### Ionisation energy, surface energy and band gap across films that contain thallium

This brief covers 6 films that contain thallium. Their ionisation energy, surface energy and band gap, as listed in the table, were calculated with PBE in Quantum ESPRESSO 7.5.

```
crystal            crystal structure    film  ionisation energy (eV)  surface energy (J/m²)  band gap (eV)
TlBi(110)                zinc blende   5.0 Å                     4.3                   0.15          0.382
TlMo3Te3(0001)                P6_3/m   9.2 Å                     4.5                   0.72          0.190
AlGaTlP3(010)                   Imm2   6.0 Å                     5.2                   0.69          0.395
CsTlICl(110)                    P4mm   7.0 Å                     5.0                   0.06          3.335
TiTl2As2S6(10-10)                P-3  11.4 Å                     4.9                   0.25          1.023
TaTlS3(010)                     Pnma   5.3 Å                     6.2                   0.29          1.328
```

In terms of band gap, CsTlICl(110) (3.335 eV) and TlMo3Te3(0001) (0.190 eV) mark the two ends of the range. The table shows a tendency for ionisation energy and band gap to increase together: where the ionisation energy is higher, the band gap is mostly larger. The tendency does not hold for TlMo3Te3(0001) compared with TlBi(110). Although the ionisation energy of TlMo3Te3(0001) is higher, 4.5 eV as opposed to 4.3 eV, its band gap of 0.190 eV is smaller than the 0.382 eV of TlBi(110).